The rows hold 13 point defects in crystals that contain selenium. Their defect formation energy, maximum shift of a host atom, gap between filled and empty levels and outward shift of the neighbours are calculated values, obtained with PBE in VASP.

<table>
<tr><th>crystal</th><th>crystal structure</th><th>defect</th><th>defect formation energy (eV)</th><th>max. shift of a host atom (Å)</th><th>gap between filled and empty levels (eV)</th><th>mean outward shift of neighbours (Å)</th></tr>
<tr><td>Sc4Se3S3</td><td>–</td><td>Sc vacancy (site 2 of 2), sheet, cell of 19 atoms</td><td>6.0</td><td>1.82</td><td>0.0</td><td>0.37</td></tr>
<tr><td>ZnCdSeS</td><td>P3m1</td><td>Se vacancy (next to 4 Zn), cell of 35 atoms</td><td>3.3</td><td>0.91</td><td>0.9</td><td>-0.04</td></tr>
<tr><td>Cs5AgSe3</td><td>P-62m</td><td>Ag-on-Cs antisite (3-fold site), cell of 27 atoms</td><td>1.6</td><td>0.76</td><td>0.9</td><td>-0.73</td></tr>
<tr><td>Zn5Se4S</td><td>R3m</td><td>Se vacancy (site 1 of 4), cell of 29 atoms</td><td>3.4</td><td>0.72</td><td>1.3</td><td>-0.17</td></tr>
<tr><td>GaSb3Te4Se2</td><td>–</td><td>Te vacancy (site 1 of 4), sheet, cell of 19 atoms</td><td>0.7</td><td>0.46</td><td>0.4</td><td>0.23</td></tr>
<tr><td>Zn3Cd2SeS4</td><td>R3m</td><td>Zn-on-Cd antisite (site 2 of 2), cell of 30 atoms</td><td>-0.4</td><td>0.21</td><td>1.2</td><td>-0.16</td></tr>
<tr><td>Zn3Te2Se</td><td>P3m1</td><td>Se-on-Te antisite (site 1 of 2), cell of 24 atoms</td><td>-0.4</td><td>0.15</td><td>0.5</td><td>-0.12</td></tr>
<tr><td>Zn4CdSeS4</td><td>R3m</td><td>Cd-on-Zn antisite (site 3 of 4), cell of 30 atoms</td><td>0.4</td><td>0.15</td><td>0.7</td><td>0.15</td></tr>
<tr><td>Zn2Cd2Te3Se</td><td>Pmm2</td><td>Te-on-Se antisite, cell of 32 atoms</td><td>0.4</td><td>0.14</td><td>0.7</td><td>0.13</td></tr>
<tr><td>Zn5Se2S3</td><td>R3m</td><td>S-on-Se antisite (site 1 of 2), cell of 30 atoms</td><td>-0.2</td><td>0.11</td><td>1.4</td><td>-0.09</td></tr>
<tr><td>Mg2SeS</td><td>P-4m2</td><td>S-on-Se antisite, cell of 32 atoms</td><td>-0.3</td><td>0.09</td><td>2.7</td><td>-0.09</td></tr>
<tr><td>CdHgSeS</td><td>R3m</td><td>Cd-on-Hg antisite, cell of 28 atoms</td><td>-1.0</td><td>0.02</td><td>0.0</td><td>-0.02</td></tr>
<tr><td>TiSn3Se2S6</td><td>Cm</td><td>S-on-Se antisite (next to 3 Sn), cell of 24 atoms</td><td>0.0</td><td>0.02</td><td>0.3</td><td>-0.02</td></tr>
</table>

Crystals with a larger maximum shift of a host atom tend to have a higher defect formation energy. Exceptions exist. Take the Zn-on-Cd antisite in Zn3Cd2SeS4: its maximum shift of a host atom, 0.21 Å, is larger than that of the S-on-Se antisite in TiSn3Se2S6, 0.02 Å. Yet its defect formation energy, -0.4 eV, is lower than that of the S-on-Se antisite in TiSn3Se2S6, 0.0 eV. These defect energies assume no charge and exchange of atoms with the pure elements.